### Films with (100) faces: computed mean nearest-neighbour distance and surface energy

The table below covers 9 films with (100) faces. Its columns give the mean nearest-neighbour distance and surface energy. None of these values was measured. They come from PBEsol calculations in VASP 6.6.1.

```
crystal,crystal structure,film,mean nearest-neighbour distance (Å),surface energy (J/m²)
Ru2SiC(100),P2_1,13.2 Å,2.0776,2.16
PtSi(100),Pnma,8.4 Å,2.3855,1.77
CoNiSi4(100),Pmmn,7.5 Å,2.2991,1.77
Ti2SiGe3(100),C2,6.4 Å,2.5644,1.71
Ir3RuO8(100),Cmmm,9.5 Å,1.9471,1.61
AlAg3(100),I4/mmm,8.0 Å,2.7430,1.24
InCuAgSn(100),Pmn2_1,4.1 Å,2.6064,0.79
CdHg4S5(100),Imm2,8.3 Å,2.4768,0.26
MgHg2Te3(100),I-4m2,6.9 Å,2.7669,0.25
```

In most cases a larger mean nearest-neighbour distance goes with a lower surface energy. PtSi(100) and Ir3RuO8(100) break the pattern. PtSi(100) has the larger mean nearest-neighbour distance, at 2.3855 Å against 1.9471 Å. Its surface energy, 1.77 J/m², is higher than the 1.61 J/m² of Ir3RuO8(100).